**Crystals of four elements: Poisson's ratio and elastic constant C13**

This table covers Poisson's ratio and elastic constant C13 for 12 crystals of four elements. The numbers come from calculations. They were run in UPET 0.3.1 with PET-OMAD-S.

| crystal | Poisson's ratio | C13 (GPa) |
|---|---|---|
| NbVPC (R3m) | 0.31 | 173.55 |
| Y3Sc2InN6 (P3m1) | 0.24 | 91.27 |
| Ti2NbAl10W3 (P4mm) | 0.32 | 89.60 |
| Al3GaP2N2 (P3m1) | 0.31 | 72.86 |
| SrCuAgGe2 (I-4m2) | 0.27 | 51.54 |
| InBSbN (P3m1) | 0.31 | 42.31 |
| Zn2SiSnSb4 (I-4) | 0.29 | 39.79 |
| Zn3CdTeS3 (P3m1) | 0.33 | 37.06 |
| Cd6Te3Se2S (P3m1) | 0.36 | 32.59 |
| AlGaSbAs (R3m) | 0.27 | 30.52 |
| Ga3InBi3P (R3m) | 0.33 | 29.52 |
| AlGaCdTe4 (I-4) | 0.25 | 24.05 |

Sort the crystals by Poisson's ratio. The elastic constant C13 then shows no clear order.

A calculated result says nothing about synthesis. Some of these crystals have only been predicted.